### Calculated mean nearest-neighbour distances for crystals of space group Immm

We look at 8 crystals of space group Immm. Their mean nearest-neighbour distances were calculated with r2SCAN. The code was the unnamed code. The mean atomic mass is not a calculated result. It follows from the formula.

```
crystal,mean atomic mass (u),mean nearest-neighbour distance (Å)
HgPb2TeSe2,150,3.030
Pb3Se2S,135,3.029
CdPb2TeSe2,135,3.001
ZnPb2TeSe2,128,2.908
Zr4HfSe10,89,2.835
TiGe2,64,2.747
Zr2NbO6,41,2.174
IrW3O8,73,1.976
```

The mean nearest-neighbour distance ranges from 1.976 Å for IrW3O8 to 3.030 Å for HgPb2TeSe2. Compare mean nearest-neighbour distance and mean atomic mass. In most cases, the crystal with the larger mean nearest-neighbour distance also has the higher mean atomic mass. The tendency does not hold for TiGe2 and IrW3O8. The mean nearest-neighbour distance is 2.747 Å for TiGe2 and 1.976 Å for IrW3O8. The mean atomic mass is 64 u for TiGe2 and 73 u for IrW3O8, so lower for TiGe2. The mean nearest-neighbour distance rises down the group in ZnPb2TeSe2 2.908 Å, CdPb2TeSe2 3.001 Å, HgPb2TeSe2 3.030 Å. There is no step where it falls.

A caveat: calculations of this kind cannot tell us if every crystal here can be made. Some are known only on paper.